The following table gathers 11 sheets that contain hafnium. For each of them, the minimum direct gap, ionisation energy and electron affinity were obtained by calculation with PBEsol in GPAW 26.7.0. A word on the structures: they were relaxed with PBE+D3(BJ) before the calculations reported here.

| crystal | form | minimum direct gap (eV) | ionisation energy (eV) | electron affinity (eV) |
|---|---|---|---|---|
| Hf3Se2S4 | single layer | 0.9 | 5.89 | 5.14 |
| HfPtS4 | 3 layers | 1.0 | 6.03 | 5.29 |
| LiHf2CuSe5 | single layer | 0.3 | 4.59 | 4.28 |
| HfS2 | 3 layers | 1.8 | 6.30 | 5.31 |
| Zr2HfSe6 | 2 layers | 0.4 | 5.50 | 5.26 |
| ZrHf2Se6 | 3 layers | 0.3 | 5.45 | 5.29 |
| HfSeS | parallel, S over S | 1.4 | 5.72 | 5.22 |
| HfS3 | 2 layers | 1.0 | 5.86 | 4.95 |
| HfSnS4 | single layer | 0.9 | 6.54 | 6.29 |
| ZrHfS4 | single layer | 1.0 | 6.36 | 5.35 |
| Hf2Se3S | single layer | 0.5 | 5.58 | 5.19 |

Crystals with a larger minimum direct gap tend to have a higher ionisation energy as well, though the rule is not without exceptions. Compare HfSeS with HfSnS4. The minimum direct gap is 1.4 eV for HfSeS and 0.9 eV for HfSnS4, so that of HfSeS is larger. Even so, the ionisation energy of HfSeS, 5.72 eV, is lower than that of HfSnS4, 6.54 eV. If we separate the 8 crystals that contain sulfur from the rest, the mean ionisation energy is 6.04 eV in the first group and 5.18 eV in the second. Of all the crystals in the table, HfSnS4 has the highest ionisation energy, 6.54 eV, and LiHf2CuSe5 the lowest, 4.59 eV.